## Results for crystals that contain tungsten: volume per atom and formation energy

We calculate the volume per atom and formation energy of 9 crystals that contain tungsten with PBEsol in Quantum ESPRESSO, and the table below gives the results. The mean atomic mass does not come from the calculations: it follows from the formula.

| crystal | structure | volume per atom (Å³) | formation energy (eV/atom) | mean atomic mass (u) |
|---|---|---|---|---|
| Ga3In3WO12 | R3 | 11.28 | -1.825 | 48.9 |
| TiIrW2O8 | Cmm2 | 10.87 | -1.976 | 61.3 |
| ZrWMo2N4 | P-3m1 | 10.31 | -0.784 | 65.4 |
| K2ZrWSe6 | P4/mmm | 26.36 | -0.703 | 82.7 |
| ZrHf2WN4 | P-3m1 | 11.37 | -1.221 | 86.0 |
| TaNbRu3W | P4mm | 15.23 | -0.091 | 126.8 |
| RhIrWMo | Pmmm | 14.48 | -0.260 | 143.7 |
| TiW4 | Fmmm | 15.66 | -0.036 | 156.6 |
| W7Mo | P-4m2 | 15.87 | 0.090 | 172.9 |

We see volume per atom and formation energy move together in most rows: a crystal with a larger volume per atom usually has a higher formation energy. Ga3In3WO12 and ZrWMo2N4 go against this tendency. The volume per atom of Ga3In3WO12 is larger (11.28 Å³ against 10.31 Å³), yet its formation energy is lower (-1.825 eV/atom against -0.784 eV/atom). Likewise, K2ZrWSe6 shows the larger volume per atom (26.36 Å³, compared with 15.23 Å³ for TaNbRu3W), while its formation energy is lower: -0.703 eV/atom against -0.091 eV/atom for TaNbRu3W. ZrWMo2N4 gives the smallest volume per atom we find in this table, 10.31 Å³, while K2ZrWSe6 gives the largest volume per atom, 26.36 Å³.